Using VASP with SCAN, the effective hole mass, effective electron mass and band gap were calculated for 16 crystals that contain oxygen, and the table below gives the values. Before these calculations, all structures were relaxed with r2SCAN. Unlike the other columns, the mean atomic mass is not calculated but follows directly from the formula.

| crystal | structure | hole mass (mₑ) | electron mass (mₑ) | band gap (eV) | mean atomic mass (u) |
|---|---|---|---|---|---|
| Zn3GaInO6 | R3m | 0.808 | 0.2 | 0.801 | 43.3 |
| MgZnCd2O4 | Pm | 0.564 | 0.2 | 0.877 | 47.3 |
| GeSnO4 | P2_1/c | 1.440 | 0.2 | 1.702 | 42.6 |
| Ca8Bi3AsO2 | Amm2 | 0.234 | 0.2 | 1.192 | 75.3 |
| ScZn3InO6 | R3m | 1.257 | 0.3 | 1.416 | 41.1 |
| KBe2BBr2O3 | R32 | 1.562 | 0.4 | 5.411 | 30.6 |
| ZrTiGe2O6 | I4mm | 0.681 | 0.4 | 1.860 | 38.0 |
| KBe2BCl2O3 | R32 | 2.065 | 0.5 | 6.293 | 20.8 |
| Ge3Sn9O16 | C222 | 1.302 | 0.5 | 1.743 | 55.1 |
| Si2GePbO8 | P3m1 | 2.312 | 0.6 | 1.252 | 38.7 |
| LaTiAlPbO6 | P4/nmm | 0.971 | 0.7 | 2.001 | 51.7 |
| CrPO4 | Cmcm | 2.231 | 1.1 | 2.112 | 24.5 |
| TiSi2Ge4SnO16 | Pmm2 | 1.392 | 1.3 | 2.191 | 32.1 |
| TiO2 | Pbca | 1.507 | 1.4 | 2.682 | 26.6 |
| LaYNb2O8 | P2 | 1.982 | 1.9 | 3.797 | 45.1 |
| BaTiO3 | I4/m | 2.237 | 3.5 | 2.864 | 46.6 |

The 5 crystals that contain titanium have a mean effective electron mass of 1.5 mₑ, the others one of 0.6 mₑ. In most cases, a crystal with a larger effective electron mass also has a larger band gap. An exception to the tendency is found in CrPO4 and KBe2BBr2O3, where the effective electron mass is larger for CrPO4 (1.1 mₑ versus 0.4 mₑ) while the band gap of CrPO4 is smaller (2.112 eV versus 5.411 eV).